## The maximum atomic spin moment and maximum shift of a host atom of some point defects in crystals that contain iron

The table lists the maximum atomic spin moment and maximum shift of a host atom of 7 point defects in crystals that contain iron. All values were calculated with rev-vdW-DF2 in VASP.

| crystal | crystal structure | defect | max. spin moment of an atom (μB) | max. shift of a host atom (Å) |
|---|---|---|---|---|
| NbFeSe4 | P-6m2 | Nb-on-Fe antisite, cell of 24 atoms | 1.24 | 0.2 |
| FeTe | P4/nmm | Te vacancy, cell of 31 atoms | 2.27 | 0.2 |
| FeBr3 | R-3 | Fe vacancy, cell of 31 atoms | 3.58 | 0.3 |
| FeI2 | CdI2 type | Fe vacancy, cell of 23 atoms | 3.42 | 0.1 |
| VFeTe4 | P-6m2 | Fe vacancy, cell of 23 atoms | 0.80 | 0.2 |
| FeRuCl6 | P-31m | Fe interstitial, cell of 25 atoms | 3.57 | 0.2 |
| FeI3 | P6_3/mcm | I interstitial, cell of 25 atoms | 3.26 | 0.9 |

We see no clear link between the maximum shift of a host atom and the maximum atomic spin moment here. Of all the crystals, the Fe vacancy in FeBr3 has the largest maximum atomic spin moment (3.58 μB). The Fe vacancy in VFeTe4 has the smallest maximum atomic spin moment (0.80 μB).